# Effective hole mass, volume per atom and minimum direct gap of crystals of space group Cm that contain phosphorus from calculation

Here we gather the calculated effective hole mass, volume per atom and minimum direct gap of 7 crystals of space group Cm that contain phosphorus. Every value was obtained with PBE using GPAW.

```json
[
  {"crystal": "Al2In3As4P", "hole mass (mₑ)": 0.10, "volume per atom (Å³)": 26.24, "minimum direct gap (eV)": 0.47},
  {"crystal": "AlIn4AsP4", "hole mass (mₑ)": 0.14, "volume per atom (Å³)": 25.65, "minimum direct gap (eV)": 0.60},
  {"crystal": "AlGa3AsP3", "hole mass (mₑ)": 0.19, "volume per atom (Å³)": 21.84, "minimum direct gap (eV)": 1.33},
  {"crystal": "Al6SbAs4P", "hole mass (mₑ)": 0.24, "volume per atom (Å³)": 24.09, "minimum direct gap (eV)": 1.41},
  {"crystal": "Al6Sb2As3P", "hole mass (mₑ)": 0.24, "volume per atom (Å³)": 25.10, "minimum direct gap (eV)": 0.98},
  {"crystal": "Al2GaPN2", "hole mass (mₑ)": 0.39, "volume per atom (Å³)": 13.89, "minimum direct gap (eV)": 0.32},
  {"crystal": "Al5InP6", "hole mass (mₑ)": 0.41, "volume per atom (Å³)": 21.73, "minimum direct gap (eV)": 1.87}
]
```

Of all the crystals in the table, Al5InP6 has the largest effective hole mass, at 0.41 mₑ, whereas Al2In3As4P has the smallest effective hole mass, at 0.10 mₑ. A general trend links the two properties, in that a larger effective hole mass usually comes with a smaller volume per atom. Compare Al6Sb2As3P with AlGa3AsP3: Al6Sb2As3P has the larger effective hole mass, 0.24 mₑ against 0.19 mₑ, while its volume per atom of 25.10 Å³ is larger than the 21.84 Å³ of AlGa3AsP3.